## Effective hole mass and density in a set of crystals of space group Imma

Below are effective hole mass and density for 10 crystals of space group Imma. They come from calculations with PBEsol, carried out in Quantum ESPRESSO.

| crystal | hole mass (mₑ) | density (g/cm³) |
|---|---|---|
| Be4SO3 | 0.80 | 2.7 |
| Rb4HCl3 | 2.48 | 2.8 |
| MgZnSiS4 | 1.04 | 3.2 |
| ScAlO3 | 1.27 | 4.2 |
| MgAlGaO4 | 1.63 | 4.4 |
| MgZnSiO4 | 1.12 | 4.5 |
| LiMnRhO4 | 1.46 | 5.4 |
| YAlO3 | 1.00 | 5.4 |
| ZnCdSiO4 | 1.02 | 5.9 |
| ZnCdGeO4 | 1.08 | 6.4 |

Knowing the effective hole mass of a crystal here says little about its density. MgZnSiS4 and ZnCdSiO4 are almost equal in effective hole mass, at 1.04 mₑ and 1.02 mₑ, but clearly apart in density, at 3.2 g/cm³ and 5.9 g/cm³.